Results for crystals that contain tungsten: maximum zone-centre phonon frequency without LO shift and mean nearest-neighbour distance

Below are 10 crystals that contain tungsten with their maximum zone-centre phonon frequency without LO shift and mean nearest-neighbour distance, each calculated in UPET 0.3.1 using PET-OMat-S.

| crystal | structure | max. phonon at Γ, no LO shift (cm⁻¹) | mean nearest-neighbour distance (Å) |
|---|---|---|---|
| ScVW | Imma | 255.96 | 2.7917 |
| Ta2Nb2WP5 | R-3m | 374.78 | 2.4919 |
| WAs2 | C2/m | 294.19 | 2.5693 |
| Ru6WMo | P-6m2 | 214.80 | 2.6911 |
| ZrWN2 | P6_3/mmc | 568.86 | 2.2366 |
| HfVW | Imma | 317.48 | 2.7807 |
| Nb2W | CdI2 type | 205.85 | 2.8260 |
| Hf2WMoN4 | C2/m | 544.31 | 2.2233 |
| WMoB | P3m1 | 679.61 | 2.1690 |
| MgHgW2O8 | P2 | 829.91 | 1.9388 |

The maximum zone-centre phonon frequency without LO shift ranges from 205.85 cm⁻¹ for Nb2W to 829.91 cm⁻¹ for MgHgW2O8. Across the table, mean nearest-neighbour distances and maximum zone-centre phonon frequencies without LO shift mostly move in opposite directions. Exceptions exist, among them ScVW and Ru6WMo. The mean nearest-neighbour distance of ScVW is larger (2.7917 Å versus 2.6911 Å), while its maximum zone-centre phonon frequency without LO shift is higher (255.96 cm⁻¹ versus 214.80 cm⁻¹).